Table of films with (11-20) faces that contain antimony: mean nearest-neighbour distance, minimum direct gap and ionisation energy

With PBE in VASP 6.6.1, the mean nearest-neighbour distance, minimum direct gap and ionisation energy were calculated for 14 films with (11-20) faces that contain antimony. The results are listed in the table.

```
crystal             crystal structure   film  mean nearest-neighbour distance (Å)  minimum direct gap (eV)  ionisation energy (eV)
Al3Sb2As(11-20)                  P3m1  6.4 Å                                2.580                    0.225                     5.0
SrCd2Sb2(11-20)                 P-3m1  7.2 Å                                2.971                    0.368                     4.0
Ga5SbAs2P2(11-20)                 R3m  6.1 Å                                2.435                    0.418                     5.1
K2Sn2SbAs(11-20)                 P3m1  8.7 Å                                2.959                    0.660                     2.5
Al2InSb3(11-20)                  P3m1  9.0 Å                                2.714                    1.188                     4.8
Al3GaSb3As(11-20)                 R3m  8.6 Å                                2.600                    1.199                     4.9
Al4SbAs2P(11-20)                  R3m  8.2 Å                                2.448                    1.213                     5.2
Ga4InSb5(11-20)                   R3m  4.5 Å                                2.668                    1.264                     4.8
AlGa2SbP2(11-20)                 P3m1  8.1 Å                                2.415                    1.275                     5.0
Al4GaSb5(11-20)                   R3m  4.4 Å                                2.644                    1.467                     5.1
Ga2InSb2P(11-20)                 P3m1  4.3 Å                                2.524                    1.480                     5.1
Al2InSb2As(11-20)                P3m1  4.4 Å                                2.583                    1.505                     5.2
Al3In2SbAs4(11-20)                R3m  4.3 Å                                2.494                    1.756                     5.3
Al2SbP(11-20)                     R3m  4.1 Å                                2.398                    1.931                     5.5
```

Crystals with a larger minimum direct gap mostly have a higher ionisation energy as well. This is a tendency, not a strict rule. Ga4InSb5(11-20) is an exception. Its minimum direct gap is larger than that of Ga5SbAs2P2(11-20) (1.264 eV against 0.418 eV). Yet its ionisation energy, 4.8 eV, is lower than that of Ga5SbAs2P2(11-20), 5.1 eV. The minimum direct gap ranges from 0.225 eV for Al3Sb2As(11-20) to 1.931 eV for Al2SbP(11-20).